**Crystals of two elements compared by density and volume per atom**

Below are density and volume per atom of 11 crystals of two elements. None of the values is measured. They were computed in VASP with RPBE+D3(BJ). Mean atomic mass comes from the chemical formula, not from the calculations.

```
crystal    structure  mean atomic mass (u)  density (g/cm³)  volume per atom (Å³)
BN               R3m                    12             2.52                  8.19
Al2O3           R-3c                    20             4.14                  8.18
MgS      zinc blende                    28             2.27                 20.57
MnO2           P-3m1                    29             4.51                 10.66
FeO        rock salt                    36             6.30                  9.47
CaCl2         rutile                    37             2.35                 26.19
ZnS      zinc blende                    49             4.46                 18.16
MoSi2         P6_222                    51             7.25                 11.62
HfO2        P4_2/nmc                    70            11.38                 10.24
GaAs     zinc blende                    72             5.78                 20.79
WGe        rock salt                   128            14.59                 14.60
```

- No crystal here exceeds WGe in density, at 14.59 g/cm³. None falls below MgS, at 2.27 g/cm³.
- Sorting by density roughly sorts by mean atomic mass too. The crystals with a higher density mostly show a higher mean atomic mass.
- BN and MgS form an exception. BN has a higher density (2.52 g/cm³ against 2.27 g/cm³). Its mean atomic mass is lower all the same (12 u against 28 u).
- MgS has the heavier atoms. Yet BN is the denser crystal. The atoms of MgS occupy 20.57 Å³ each, against 8.19 Å³. Density is mass over volume per atom. The extra volume outweighs the extra mass.